Computed band gap, ionisation energy and electron affinity of films with (100) faces

The table below lists 10 films with (100) faces with their band gap, ionisation energy and electron affinity, all calculated with PBE in SIESTA. We took structures that had already been relaxed with PBEsol.

| crystal | crystal structure | film | band gap (eV) | ionisation energy (eV) | electron affinity (eV) |
|---|---|---|---|---|---|
| SrHfO3(100) | I4/mcm | 5.7 Å | 3.98 | 4.865 | 0.89 |
| Si3Ge2C(100) | Imm2 | 3.6 Å | 0.80 | 4.898 | 4.09 |
| K5Br2Cl3(100) | Immm | 6.7 Å | 4.29 | 5.267 | 0.97 |
| AlFeF5(100) | Immm | 3.6 Å | 0.54 | 5.342 | 4.81 |
| LiGaSeS(100) | Pmn2_1 | 9.7 Å | 2.09 | 5.595 | 3.51 |
| Zn4CdSe5(100) | I-4m2 | 8.1 Å | 1.96 | 5.684 | 3.72 |
| HfGeO4(100) | I-4m2 | 7.7 Å | 2.70 | 6.512 | 3.81 |
| GaInO3(100) | C2/m | 12.7 Å | 1.81 | 6.604 | 4.80 |
| NaMgF3(100) | Pnma | 5.5 Å | 5.97 | 7.541 | 1.57 |
| SiO2(100) | – | 10 Å, O at the surface | 4.53 | 8.521 | 3.99 |

The electron affinity and the band gap mostly move in opposite directions here. A crystal with a larger electron affinity usually has a smaller band gap. The trend does not hold for SiO2(100) and LiGaSeS(100). The electron affinity is 3.99 eV for SiO2(100) and 3.51 eV for LiGaSeS(100), while the band gap is 4.53 eV for SiO2(100), which is larger than the 2.09 eV of LiGaSeS(100).

Likewise, NaMgF3(100) has a larger electron affinity than SrHfO3(100) (1.57 eV vs. 0.89 eV) but a band gap that is larger (5.97 eV vs. 3.98 eV). Looking at the electron affinity, AlFeF5(100) comes out on top with 4.81 eV, and SrHfO3(100) comes last with 0.89 eV.